### Antimony-doped crystals that contain tellurium: substitution energy and change in volume per atom

For 14 antimony-doped crystals that contain tellurium, the table gives substitution energy and change in volume per atom as calculated with PBEsol in VASP.

```json
[
  {"crystal": "ReMoTe2S2", "crystal structure": "Imm2", "defect": "Sb-doped, cell of 24 atoms", "substitution energy (eV)": 2.1, "change in volume (%)": 6.65},
  {"crystal": "RuTe2", "crystal structure": "Pa-3", "defect": "Sb-doped, cell of 24 atoms", "substitution energy (eV)": 2.5, "change in volume (%)": 5.44},
  {"crystal": "Zn5Te4S", "crystal structure": "R3m", "defect": "Sb-doped, cell of 40 atoms", "substitution energy (eV)": 1.9, "change in volume (%)": 1.84},
  {"crystal": "Mg2ZnCdTe4", "crystal structure": "P3m1", "defect": "Sb-doped, cell of 32 atoms", "substitution energy (eV)": 2.3, "change in volume (%)": 1.71},
  {"crystal": "Cd4TeS3", "crystal structure": "P3m1", "defect": "Sb-doped, cell of 32 atoms", "substitution energy (eV)": 2.1, "change in volume (%)": 1.64},
  {"crystal": "Cd3TeSe2", "crystal structure": "P2_1", "defect": "Sb-doped, cell of 24 atoms", "substitution energy (eV)": 2.0, "change in volume (%)": 1.41},
  {"crystal": "Cd4TeSeS2", "crystal structure": "Pmm2", "defect": "Sb-doped, cell of 32 atoms", "substitution energy (eV)": 2.2, "change in volume (%)": 1.07},
  {"crystal": "TeSe5", "crystal structure": "P1", "defect": "Sb-doped, cell of 30 atoms", "substitution energy (eV)": -0.1, "change in volume (%)": 0.24},
  {"crystal": "MgCdTe2", "crystal structure": "P-4m2", "defect": "Sb-doped, cell of 32 atoms", "substitution energy (eV)": 2.0, "change in volume (%)": -0.01},
  {"crystal": "ZnCd3TeSe3", "crystal structure": "P3m1", "defect": "Sb-doped, cell of 32 atoms", "substitution energy (eV)": 1.5, "change in volume (%)": -0.22},
  {"crystal": "ZnCd4Te5", "crystal structure": "R3m", "defect": "Sb-doped, cell of 30 atoms", "substitution energy (eV)": 1.5, "change in volume (%)": -0.25},
  {"crystal": "Mg4TeS3", "crystal structure": "P3m1", "defect": "Sb-doped, cell of 32 atoms", "substitution energy (eV)": 1.8, "change in volume (%)": -0.33},
  {"crystal": "Zn3HgTe2S2", "crystal structure": "P3m1", "defect": "Sb-doped, cell of 48 atoms", "substitution energy (eV)": 1.2, "change in volume (%)": -0.34},
  {"crystal": "PtTe", "crystal structure": "R-3m", "defect": "Sb-doped, +1% biaxial strain in the (0001) plane, cell of 28 atoms", "substitution energy (eV)": 0.2, "change in volume (%)": -0.38}
]
```

Of all entries, Sb-doped RuTe2 has the highest substitution energy (2.5 eV) and Sb-doped TeSe5 the lowest (-0.1 eV). The change in volume per atom mostly rises with the substitution energy: a higher substitution energy tends to mean a larger change in volume per atom.

Against this tendency, Sb-doped Cd4TeSeS2 has a higher substitution energy than Sb-doped Zn5Te4S (2.2 eV against 1.9 eV) and yet a smaller change in volume per atom (1.07 % against 1.84 %). Likewise, Sb-doped Mg4TeS3 combines a higher substitution energy than Sb-doped TeSe5 (1.8 eV against -0.1 eV) with a smaller change in volume per atom (-0.33 % against 0.24 %).

Each defect is neutral, and its energy counts atoms as exchanged with the pure elements.